Crystals that contain tin: volume per atom and density

With revPBE+D3(BJ) in CP2K 2026.2, we calculate the volume per atom and density of 12 crystals that contain tin and list them below. Unlike the other columns, the mean atomic mass is not a calculated result but follows from the formula.

```
crystal,volume per atom (Å³),mean atomic mass (u),density (g/cm³)
GeSnO4 (I-4m2),12.494,42.6,5.7
SnO2 (rutile),12.524,50.2,6.7
Si4GeSnC4 (R3m),12.781,35.2,4.6
Sn3N4 (Fd-3m),13.395,58.9,7.3
SnSiO4 (P2),14.175,35.1,4.1
SrHg2SnO5 (P3m1),14.582,76.4,8.7
SnC3 (P-6m2),14.699,38.7,4.4
CuSnO2 (P4mm),14.761,53.6,6.0
SnO (P4/nmm),17.554,67.4,6.4
SnSe2 (CdI2 type),24.815,92.2,6.2
AuSn4 (Ccce),24.930,134.4,8.9
Rb2CdSnIBr5 (Pmmm),37.692,92.8,4.1
```

Crystals with a larger volume per atom mostly have a higher mean atomic mass as well. The tendency fails for SnSiO4 against GeSnO4: the volume per atom of SnSiO4 is larger (14.175 Å³ versus 12.494 Å³), and still its mean atomic mass is lower (35.1 u versus 42.6 u).